Calculations with r2SCAN in VASP 6.6.1 were made for 20 crystals that contain oxygen, and the band gap on the k-point mesh and maximum atomic spin moment obtained from them are listed below. The crystal structures had been relaxed beforehand with PBE+U. A gap below 0.1 eV counts as zero. The column with the mean atomic mass did not come from the calculations but from the formulas.

<table>
<tr><th>crystal</th><th>structure</th><th>mean atomic mass (u)</th><th>gap on the k-point mesh (eV)</th><th>max. spin moment of an atom (μB)</th></tr>
<tr><td>MnSbPO5</td><td>C2/m</td><td>36</td><td>3.1</td><td>4.6</td></tr>
<tr><td>K2Nb4Mn2O13</td><td>C2/m</td><td>37</td><td>1.4</td><td>4.5</td></tr>
<tr><td>Fe3CoP4O16</td><td>Pm</td><td>25</td><td>0.9</td><td>4.2</td></tr>
<tr><td>Fe3AsO7</td><td>R3m</td><td>32</td><td>1.9</td><td>4.0</td></tr>
<tr><td>Mn3O4F2</td><td>Pnnm</td><td>30</td><td>0.0</td><td>3.8</td></tr>
<tr><td>Na2Mn5O10</td><td>P-1</td><td>28</td><td>0.0</td><td>3.8</td></tr>
<tr><td>FeB4O7</td><td>Cmcm</td><td>18</td><td>0.9</td><td>3.6</td></tr>
<tr><td>BaMn4Co3O12</td><td>Im-3</td><td>36</td><td>0.0</td><td>3.5</td></tr>
<tr><td>Sr2Mn3CuO6</td><td>Fmmm</td><td>42</td><td>0.1</td><td>3.2</td></tr>
<tr><td>Rb3Mn8O17</td><td>Cm</td><td>35</td><td>0.0</td><td>3.1</td></tr>
<tr><td>CsCrSn3O8</td><td>Cm</td><td>51</td><td>1.1</td><td>2.9</td></tr>
<tr><td>LiFeNi2O4</td><td>P-42_1m</td><td>31</td><td>0.2</td><td>2.8</td></tr>
<tr><td>K2VS2O7</td><td>P2_12_12</td><td>25</td><td>1.8</td><td>2.6</td></tr>
<tr><td>Sr3YVO6</td><td>C2/c</td><td>45</td><td>0.7</td><td>1.8</td></tr>
<tr><td>RbNiMo2O7</td><td>P2/c</td><td>41</td><td>0.0</td><td>1.7</td></tr>
<tr><td>Li2NiAs2O7</td><td>Imma</td><td>28</td><td>1.3</td><td>1.7</td></tr>
<tr><td>Sr2CdNi3O6</td><td>Fmmm</td><td>47</td><td>0.3</td><td>1.5</td></tr>
<tr><td>Li2CoNiO4</td><td>Imma</td><td>24</td><td>0.0</td><td>1.1</td></tr>
<tr><td>Rb2VW5O18</td><td>Cmmm</td><td>55</td><td>0.0</td><td>0.7</td></tr>
<tr><td>K2BaV4O12</td><td>I-4</td><td>32</td><td>3.3</td><td>0.0</td></tr>
</table>

No clear relation between the band gap on the k-point mesh and the maximum atomic spin moment appeared in this table. Splitting the table into the 3 crystals that contain potassium and the rest gave mean values of the band gap on the k-point mesh of 2.2 eV and 0.6 eV, respectively.